The numbers below are calculated, not measured: density of states near the Fermi level and formation energy for 16 crystals that contain rhenium, obtained with rev-vdW-DF2 in VASP. The mean atomic mass isn't a calculated result. It follows directly from the chemical formula.

| crystal | DOS within 0.2 eV of the Fermi level (states/eV per atom) | mean atomic mass (u) | formation energy (eV/atom) |
|---|---|---|---|
| ZrReSe2S2 (P-6m2) | 0.51 | 83 | -0.7192 |
| NbReSe2S2 (P3m1) | 0.79 | 84 | -0.6622 |
| ReMo2Se3S3 (Cm) | 0.59 | 79 | -0.6490 |
| ZrReTe2S2 (P-6m2) | 0.96 | 99 | -0.4428 |
| Re2Se3S (Cm) | 0.40 | 107 | -0.3497 |
| PtReS4 (P2/m) | 0.55 | 85 | -0.3423 |
| NbReTe2Se2 (P2/m) | 0.43 | 115 | -0.2977 |
| ReMoTe2S2 (P-6m2) | 0.34 | 100 | -0.2850 |
| PtReTe2Se2 (Pm) | 0.54 | 132 | -0.0686 |
| TaReTe4 (P-6m2) | 0.81 | 146 | -0.0666 |
| ReTeS (P-6m2) | 0.87 | 115 | -0.0503 |
| ReSnSe4 (P-6m2) | 0.57 | 103 | -0.0417 |
| ReMoTe4 (Cm) | 0.42 | 132 | -0.0388 |
| ReSnTe3S (P3m1) | 0.63 | 120 | 0.0227 |
| ReTeSe (R3m) | 0.90 | 131 | 0.0961 |
| ReSnTe4 (P3m1) | 0.86 | 136 | 0.1600 |

The highest formation energy in the table belongs to ReSnTe4 (0.1600 eV/atom). The lowest belongs to ZrReSe2S2 (-0.7192 eV/atom). Looking down the columns, crystals with a higher formation energy usually also show a higher mean atomic mass. Compare ReSnTe3S with TaReTe4. Although ReSnTe3S has the higher formation energy, 0.0227 eV/atom against -0.0666 eV/atom, its mean atomic mass of 120 u is lower than that of TaReTe4, 146 u. Splitting the table helps here: 10 crystals contain tellurium, with a mean formation energy of -0.0971 eV/atom, while the others average -0.4607 eV/atom.